Calculations with PBE in VASP 6.6.1 provided the density and density of states near the Fermi level of 11 crystals that contain lanthanum, which are presented in the following table. The mean atomic mass given in the table is not a calculated quantity. It follows directly from the chemical formula.

```
crystal              mean atomic mass (u)  density (g/cm³)  DOS within 0.2 eV of the Fermi level (states/eV per atom)
LaOs3Sn2 (P6/mmm)                  157.84           12.843                                                        1.2
La2Ir2I (P6_3/mmc)                 157.83            8.940                                                        0.7
La2TlCdAg4 (P4/mmm)                128.26            8.829                                                        0.7
LaPd2As2 (P4/mmm)                  100.32            8.255                                                        0.4
La2InNiSb4 (P-4m2)                 117.30            7.361                                                        0.3
LaCuSbO (P4/nmm)                    85.05            6.769                                                        0.3
LaMnSbO (P4/nmm)                    82.90            6.492                                                        0.6
La3AlB (Pm-3m)                      90.90            5.093                                                        1.0
LaTiSi2 (Pmc2_1)                    60.74            4.758                                                        0.8
LaAl3Cu (I4mm)                      56.68            4.753                                                        0.3
Sr2LaIn (Heusler)                  107.24            4.656                                                        1.6
```

- Among the crystals in the table, LaOs3Sn2 has the highest density, at 12.843 g/cm³, and Sr2LaIn has the lowest density, at 4.656 g/cm³.
- In the majority of cases, the crystals of higher density are also those of higher mean atomic mass.
- An exception is LaMnSbO. Its density (6.492 g/cm³) is higher than that of Sr2LaIn (4.656 g/cm³), yet its mean atomic mass, 82.90 u, is lower than the 107.24 u of Sr2LaIn.
- The heavier atoms of Sr2LaIn are offset by the volume they occupy, 38.2 Å³ per atom against 21.2 Å³ for LaMnSbO. For this reason Sr2LaIn is the less dense crystal.

Volumes calculated with PBE tend to be slightly larger than measured ones, so the densities come out slightly too low.